# Elastic constant C12 and Young's modulus of crystals of space group P4/mmm

The elastic constant C12 and Young's modulus in this table were calculated for 9 crystals of space group P4/mmm with SevenNet-0. The calculations were run in SevenNet. The column for mean atomic mass needs no calculation, since it follows from the chemical formula.

```
crystal,C12 (GPa),mean atomic mass (u),Young's modulus (GPa)
NaPbO2,52,65.5,119.5
Al2CoRh,161,54.0,144.0
HfGeSO2,108,63.0,148.9
La6InHgC2,40,117.3,53.8
SrCaV2O6,113,32.6,138.5
SrZrAl2O6,149,32.9,276.8
Ba2ZrHfO6,88,64.0,232.2
BaZrAl2O6,180,37.9,245.9
CaYSbS,53,70.7,64.0
```

Among these crystals, BaZrAl2O6 has the highest elastic constant C12, at 180 GPa, and La6InHgC2 the lowest, at 40 GPa. Crystals with a higher mean atomic mass mostly have a lower elastic constant C12.

Al2CoRh goes against this trend. Its mean atomic mass is higher than that of SrCaV2O6, 54.0 u against 32.6 u. Yet its elastic constant C12 is higher, 161 GPa against 113 GPa. The 3 crystals that contain aluminium have a mean elastic constant C12 of 163 GPa, and the others one of 76 GPa. Some of the crystals here exist only on paper, and calculations of this kind cannot show whether all of them can be made.